Maximum zone-centre phonon frequency without LO shift, density and formation energy of crystals of space group P3m1

This table summarizes calculated values of maximum zone-centre phonon frequency without LO shift, density and formation energy for 12 crystals of space group P3m1. Each value comes from PET-OMat-S, as implemented in UPET 0.3.1.

| crystal | max. phonon at Γ, no LO shift (cm⁻¹) | density (g/cm³) | formation energy (eV/atom) |
|---|---|---|---|
| B3AsPN | 937 | 3.98 | -0.033 |
| Hg6Te2SeS3 | 250 | 7.32 | -0.117 |
| HfTaAlN3 | 642 | 11.41 | -1.252 |
| LaInS3 | 266 | 4.09 | -1.231 |
| TiNbN | 551 | 6.50 | -1.109 |
| Ni2BrN | 678 | 6.08 | 0.198 |
| Pd2Pt2Te2SeS | 171 | 9.98 | -0.204 |
| Zr3V3C4 | 624 | 5.91 | -0.452 |
| NaAsTeSe | 240 | 3.64 | -0.246 |
| Zr3Al2W3C4 | 583 | 9.26 | -0.452 |
| Ti3Nb2Cu5 | 251 | 7.14 | 0.140 |
| MnCr2Co | 300 | 8.11 | 0.179 |

Of all entries, HfTaAlN3 shows the highest density and NaAsTeSe the lowest. The density does not follow the maximum zone-centre phonon frequency without LO shift in any recognizable way across these crystals. These results do not establish that each crystal can actually be made. Some of the structures considered exist only on paper.